# Substitution energy, maximum gap near the Fermi level and distance to the site's neighbours of titanium-doped crystals

Below are 7 titanium-doped crystals with their substitution energy, maximum gap near the Fermi level and distance to the site's neighbours. The values come from PBE calculations run in VASP.

```json
[
  {"crystal": "YAl2N3", "crystal structure": "P-3m1", "defect": "Ti-doped, cell of 24 atoms", "substitution energy (eV)": -1.03, "max. gap near the Fermi level (eV)": 0.319, "mean distance to neighbours (Å)": 2.1365},
  {"crystal": "Sc2AlN3", "crystal structure": "Immm", "defect": "Ti-doped, cell of 30 atoms", "substitution energy (eV)": 0.33, "max. gap near the Fermi level (eV)": 0.388, "mean distance to neighbours (Å)": 2.1458},
  {"crystal": "Al3InN4", "crystal structure": "Pm-3m", "defect": "Ti-doped, cell of 32 atoms", "substitution energy (eV)": -4.25, "max. gap near the Fermi level (eV)": 1.921, "mean distance to neighbours (Å)": 2.0647},
  {"crystal": "ZrHfO4", "crystal structure": "Cmmm", "defect": "Ti-doped, cell of 24 atoms", "substitution energy (eV)": 1.79, "max. gap near the Fermi level (eV)": 2.655, "mean distance to neighbours (Å)": 2.0112},
  {"crystal": "ZrHf3O8", "crystal structure": "P-4m2", "defect": "Ti-doped, cell of 48 atoms", "substitution energy (eV)": 1.40, "max. gap near the Fermi level (eV)": 3.347, "mean distance to neighbours (Å)": 1.8918},
  {"crystal": "ZrO2", "crystal structure": "P4_2/nmc", "defect": "Ti-doped, cell of 24 atoms", "substitution energy (eV)": 1.43, "max. gap near the Fermi level (eV)": 3.470, "mean distance to neighbours (Å)": 1.8868},
  {"crystal": "AlF3", "crystal structure": "ReO3 type", "defect": "Ti-doped, cell of 32 atoms", "substitution energy (eV)": 1.30, "max. gap near the Fermi level (eV)": 4.899, "mean distance to neighbours (Å)": 1.9607}
]
```

The distance to the site's neighbours is largest for Ti-doped Sc2AlN3, at 2.1458 Å, and smallest for Ti-doped ZrO2, at 1.8868 Å. There is a broad trend in the table. A larger distance to the site's neighbours tends to go with a smaller maximum gap near the Fermi level, though not in every case. Compare Ti-doped Sc2AlN3 with Ti-doped YAl2N3. With 2.1458 Å against 2.1365 Å, Ti-doped Sc2AlN3 has the larger distance to the site's neighbours. Its maximum gap near the Fermi level, however, is larger, at 0.388 eV against 0.319 eV. The defects are neutral. Their energies are for atoms exchanged with the pure elements.